Listed: 10 crystals of space group R3 that contain oxygen, with their elastic constant C13 and elastic constant C44 from PET-OMat-S calculations in UPET.

| crystal | C13 (GPa) | C44 (GPa) |
|---|---|---|
| NaFeAs2O6 | 11.20 | 21 |
| NaFeSb2O6 | 13.42 | 31 |
| VCd2BO6 | 45.84 | 2 |
| BaHfAl2O6 | 46.79 | 58 |
| Li2NbVO6 | 59.17 | 28 |
| NaFeBi2O6 | 61.50 | 49 |
| LaRuBi2O6 | 75.74 | 27 |
| Li2HfWO6 | 89.59 | 110 |
| Li2IrMoO6 | 117.30 | 128 |
| ScFe2RuO6 | 147.93 | 75 |

The elastic constant C13 is highest for ScFe2RuO6 (147.93 GPa) and lowest for NaFeAs2O6 (11.20 GPa). The elastic constant C44 tends to be higher where the elastic constant C13 is higher. This does not hold for LaRuBi2O6 and BaHfAl2O6. The elastic constant C13 of LaRuBi2O6, 75.74 GPa, exceeds the 46.79 GPa of BaHfAl2O6, but the elastic constant C44 of LaRuBi2O6 is lower: 27 GPa against 58 GPa. For the 3 crystals that contain sodium, the elastic constant C13 averages 28.71 GPa. For the remaining crystals it averages 83.19 GPa. The elastic constant C13 rises step by step along NaFeAs2O6 11.20 GPa, NaFeSb2O6 13.42 GPa, NaFeBi2O6 61.50 GPa, where one element is replaced by the next in its group.